Using LDA as implemented in VASP, the density, basal-plane product of resistivity and mean free path and Drude plasma energy of 16 crystals of space group P4/mmm were calculated. The results are shown below. Unlike the other columns, the mean atomic mass comes from the formula alone and not from the calculations.

```
crystal,density (g/cm³),basal-plane product of resistivity and mean free path (×10⁻¹⁶ Ω m²),Drude plasma energy (eV),mean atomic mass (u)
CoW,16.21,7.05,6.623,121.4
AgPt,16.37,6.59,7.051,151.5
TiAl,4.05,7.77,5.007,37.4
TiCu,7.02,4.54,6.693,55.7
RhW,16.79,7.12,7.427,143.4
AuPt,20.73,6.58,7.121,196.0
IrW,21.47,7.17,7.540,188.0
ZrNbC2,7.43,10.65,5.913,52.0
RhIr,18.01,3.53,10.063,147.6
TiGa,6.68,8.25,5.024,58.8
Al2CoRu,7.38,9.45,5.225,53.5
CuW,15.42,4.94,7.648,123.7
ZnPt,15.79,12.49,7.613,130.2
TiAl2Ni,4.99,11.24,4.387,40.1
NbMo,9.57,6.03,8.573,94.4
NiMo,10.28,4.60,7.171,77.3
```

As a rule, though with some exceptions, the crystals with the higher Drude plasma energies also have the higher mean atomic masses. Not every pair follows the pattern. For NbMo and AgPt, the Drude plasma energies are 8.573 eV and 7.051 eV, so NbMo has the higher Drude plasma energy, yet the mean atomic masses are 94.4 u and 151.5 u, and the mean atomic mass of NbMo is the lower one.